For 8 crystals that contain sodium, the effective hole mass and formation energy given here were calculated with AM05, using SIESTA 5.4.2.

```
crystal       structure  hole mass (mₑ)  formation energy (eV/atom)
NaBeAs     half-Heusler           0.217                       -0.03
NaAgAu2O2          Cmme           0.444                       -0.32
NaAsTeSe           P3m1           0.210                       -0.25
NaCaLaI6           P312           0.780                       -1.76
Na8SeS3           Pm-3m           0.935                       -1.08
NaCaLaCl6          P312           1.496                       -2.42
NaBiTeSe           P3m1           0.335                       -0.46
NaCaLaBr6          P312           1.103                       -2.14
```

Among these crystals, NaBeAs has the highest formation energy, at -0.03 eV/atom, and NaCaLaCl6 the lowest, at -2.42 eV/atom. In general, the formation energy tends to be lower where the effective hole mass is larger, though not in every case. For NaBeAs (effective hole mass 0.217 mₑ, formation energy -0.03 eV/atom) and NaAsTeSe (effective hole mass 0.210 mₑ, formation energy -0.25 eV/atom), the tendency fails: the larger effective hole mass belongs to NaBeAs, yet its formation energy is higher. Moving one element down its group gives the series NaCaLaCl6 -2.42 eV/atom, NaCaLaBr6 -2.14 eV/atom, NaCaLaI6 -1.76 eV/atom, and along it the formation energy grows with each step.